Computed mean nearest-neighbour distance and density of states near the Fermi level of crystals of space group Pmm2

We compute the mean nearest-neighbour distance and density of states near the Fermi level of 10 crystals of space group Pmm2 with PBE, using VASP, and collect the results in the table. The column for mean atomic mass follows directly from each formula and involves no calculation of the crystal.

<table>
<tr><th>crystal</th><th>mean nearest-neighbour distance (Å)</th><th>DOS within 0.2 eV of the Fermi level (states/eV per atom)</th><th>mean atomic mass (u)</th></tr>
<tr><td>Ge7Pb</td><td>2.53</td><td>0.09</td><td>89.5</td></tr>
<tr><td>Si3GeSnC3</td><td>2.03</td><td>0.16</td><td>39.0</td></tr>
<tr><td>CuAg5Sb2</td><td>2.92</td><td>0.26</td><td>105.8</td></tr>
<tr><td>CuAg2Sb</td><td>2.85</td><td>0.27</td><td>100.3</td></tr>
<tr><td>ZnRuB4</td><td>1.90</td><td>0.38</td><td>34.9</td></tr>
<tr><td>La2Au3Sb</td><td>2.93</td><td>0.54</td><td>165.1</td></tr>
<tr><td>LaCoSeO2</td><td>2.11</td><td>0.59</td><td>61.8</td></tr>
<tr><td>Al2CoNi</td><td>2.45</td><td>0.62</td><td>42.9</td></tr>
<tr><td>HfNbW2C4</td><td>2.20</td><td>0.62</td><td>85.9</td></tr>
<tr><td>CdCuSeS</td><td>2.39</td><td>0.76</td><td>71.7</td></tr>
</table>

The density of states near the Fermi level does not follow the mean atomic mass in any clear way here. CdCuSeS shows the highest density of states near the Fermi level in the table (0.76 states/eV per atom), while Ge7Pb shows the lowest (0.09 states/eV per atom). The calculations do not tell whether each of these crystals can actually be made. Some of them exist only on paper.